# Overview of the density and effective hole mass of crystals of space group C2/m

Using the unnamed code with r2SCAN+D3(BJ)-ATM, I obtained the density and effective hole mass of 11 crystals of space group C2/m, listed in the table below.

| crystal | density (g/cm³) | hole mass (mₑ) |
|---|---|---|
| Ti3Br4Cl2F6 | 3.0 | 1.52 |
| H4C9SN2 | 1.7 | 2.35 |
| Li3Al2GaO6 | 4.1 | 1.33 |
| Mg4Zn3O7 | 5.1 | 1.42 |
| Sn2O3 | 6.0 | 1.03 |
| MgCdCl4 | 3.3 | 1.51 |
| Sc7InN8 | 4.9 | 0.44 |
| SrCa4O5 | 3.8 | 0.89 |
| Zr3Se4S2 | 4.8 | 0.61 |
| AlCl3 | 2.5 | 1.57 |
| CdSn2O3 | 6.3 | 1.27 |

Crystals with a larger effective hole mass tend to have a lower density, although the trend is not without exceptions. For Mg4Zn3O7 and SrCa4O5, the trend is reversed: Mg4Zn3O7 has the larger effective hole mass of the two (1.42 mₑ and 0.89 mₑ), but the density of Mg4Zn3O7 (5.1 g/cm³) is higher than that of SrCa4O5 (3.8 g/cm³). Likewise, CdSn2O3 does not follow the trend when compared with Sc7InN8. With an effective hole mass of 1.27 mₑ, CdSn2O3 exceeds the 0.44 mₑ of Sc7InN8, while its density (6.3 g/cm³) is higher than the 4.9 g/cm³ found for Sc7InN8. H4C9SN2 has the largest effective hole mass in the table, at 2.35 mₑ, while the smallest effective hole mass, 0.44 mₑ, belongs to Sc7InN8.

Some of the crystals considered here exist only on paper, and these calculations do not establish whether they can be made.